Distance to the site's neighbours, density of states near the Fermi level, change in volume per atom and substitution energy of titanium-doped crystals that contain carbon

For 15 titanium-doped crystals that contain carbon, the distance to the site's neighbours, density of states near the Fermi level, change in volume per atom and substitution energy were calculated with PBE, using VASP 6.6.1, and the results are collected in the following table.

| crystal | crystal structure | defect | mean distance to neighbours (Å) | DOS within 0.4 eV of the Fermi level (states/eV per atom) | change in volume (%) | substitution energy (eV) |
|---|---|---|---|---|---|---|
| ZrTaC2 | R-3m | Ti-doped, cell of 28 atoms | 2.24 | 0.28 | -0.4 | -0.33 |
| Ta2NbC3 | Immm | Ti-doped, cell of 30 atoms | 2.22 | 0.33 | -0.6 | -0.87 |
| HfNbCN | R3m | Ti-doped, cell of 28 atoms | 2.22 | 0.32 | -0.6 | -0.86 |
| Ta5NbC6 | P2/m | Ti-doped, cell of 24 atoms | 2.22 | 0.32 | -0.7 | -0.81 |
| NbW2CN2 | P3m1 | Ti-doped, cell of 24 atoms | 2.26 | 0.24 | -0.8 | -0.96 |
| TaNbCN | R3m | Ti-doped, cell of 28 atoms | 2.21 | 0.32 | -0.8 | -1.15 |
| TaVC2 | R-3m | Ti-doped, cell of 28 atoms | 2.18 | 0.43 | -0.8 | -0.84 |
| Hf3TaC2N2 | R-3m | Ti-doped, cell of 32 atoms | 2.24 | 0.30 | -0.9 | 0.23 |
| HfTaNbC3 | P-3m1 | Ti-doped, cell of 36 atoms | 2.25 | 0.28 | -1.0 | 0.37 |
| HfC | rock salt | Ti-doped, cell of 32 atoms | 2.28 | 0.14 | -1.0 | 0.61 |
| ZrHfC2 | R-3m | Ti-doped, cell of 28 atoms | 2.28 | 0.16 | -1.2 | 0.64 |
| HfTa2C3 | P-3m1 | Ti-doped, cell of 24 atoms | 2.25 | 0.30 | -1.4 | 0.34 |
| ZrHf2C3 | P-3m1 | Ti-doped, cell of 24 atoms | 2.29 | 0.15 | -1.7 | 0.48 |
| YC2 | Immm | Ti-doped, +1% biaxial strain in the (100) plane, cell of 24 atoms | 2.52 | 0.31 | -2.1 | 1.99 |
| YB2C2 | P4/mbm | Ti-doped, cell of 40 atoms | 2.65 | 0.18 | -2.1 | 2.01 |

On the whole, the crystals with the larger change in volume per atom are those with the lower substitution energy. Not every pair follows this pattern. For Ti-doped ZrTaC2 the change in volume per atom is -0.4 % and for Ti-doped NbW2CN2 it is -0.8 %, so Ti-doped ZrTaC2 has the larger change in volume per atom, yet the substitution energy of Ti-doped ZrTaC2, -0.33 eV, is higher than the -0.96 eV of Ti-doped NbW2CN2. Comparing Ti-doped HfNbCN with Ti-doped TaNbCN yields one more exception: the change in volume per atom is larger for Ti-doped HfNbCN (-0.6 %) than for Ti-doped TaNbCN (-0.8 %), but the substitution energy of Ti-doped HfNbCN (-0.86 eV) is higher than that of Ti-doped TaNbCN (-1.15 eV). The 6 crystals that contain niobium have a mean change in volume per atom of -0.8 %, while the others have one of -1.3 %. All defects considered are neutral. Their energies are given for atoms exchanged with the pure elements.